Calculated mean nearest-neighbour distance, Poisson's ratio and bulk modulus of crystals that contain lead

Below are calculated mean nearest-neighbour distance, Poisson's ratio and bulk modulus for 15 crystals that contain lead. The method throughout is MACE-MPA-0, and the code is MACE. We list the mean atomic mass for reference only, since it comes from the formula and not from the calculations.

| crystal | mean nearest-neighbour distance (Å) | mean atomic mass (u) | Poisson's ratio | bulk modulus (GPa) |
|---|---|---|---|---|
| Zn2Hg2PbS5 (Imm2) | 2.4659 | 90 | 0.376 | 44.4 |
| SrPbO3 (cubic perovskite) | 2.3209 | 69 | 0.280 | 111.3 |
| ScPbO3 (cubic perovskite) | 2.2395 | 60 | 0.342 | 124.2 |
| HfNbPb2O6 (P4/mmm) | 2.2307 | 78 | 0.348 | 165.0 |
| NaLi2Pb (Heusler) | 3.0615 | 61 | 0.221 | 28.7 |
| Ti5NiPb2B (Amm2) | 2.4709 | 80 | 0.322 | 112.8 |
| AgPbBO4 (I-4) | 1.6979 | 56 | 0.407 | 70.0 |
| Ni2AuPb (Heusler) | 2.7351 | 130 | 0.432 | 117.9 |
| Sr2HfPbO6 (C2/m) | 2.1786 | 66 | 0.298 | 142.4 |
| GeSnPb7C7 (P3m1) | 2.3167 | 108 | 0.392 | 66.5 |
| LaPbBi2 (P4/mmm) | 3.4979 | 191 | 0.425 | 50.0 |
| Pb4SeS3 (Pm-3m) | 3.0386 | 125 | 0.287 | 48.1 |
| Si2SnPbO8 (Pm) | 1.8907 | 43 | 0.280 | 191.0 |
| Ba2Zr4SnPbO12 (Amm2) | 2.1928 | 58 | 0.309 | 129.0 |
| SrGe2PbO6 (R-3m) | 2.0983 | 54 | 0.248 | 163.1 |

Of all the entries, Si2SnPbO8 has the highest bulk modulus, at 191.0 GPa, and NaLi2Pb has the lowest, at 28.7 GPa. On the whole, the bulk modulus goes down as the mean nearest-neighbour distance goes up. Expect some exceptions.

An exception to watch for is HfNbPb2O6. Its mean nearest-neighbour distance of 2.2307 Å is above the 1.6979 Å of AgPbBO4, and still its bulk modulus (165.0 GPa) is higher than that of AgPbBO4 (70.0 GPa). If we take only the 8 crystals that contain oxygen, the bulk modulus averages 137.0 GPa. Over the remaining crystals it averages 66.9 GPa. The mean nearest-neighbour distance barely differs between Zn2Hg2PbS5 (2.4659 Å) and Ti5NiPb2B (2.4709 Å). The bulk modulus does: 44.4 GPa against 112.8 GPa.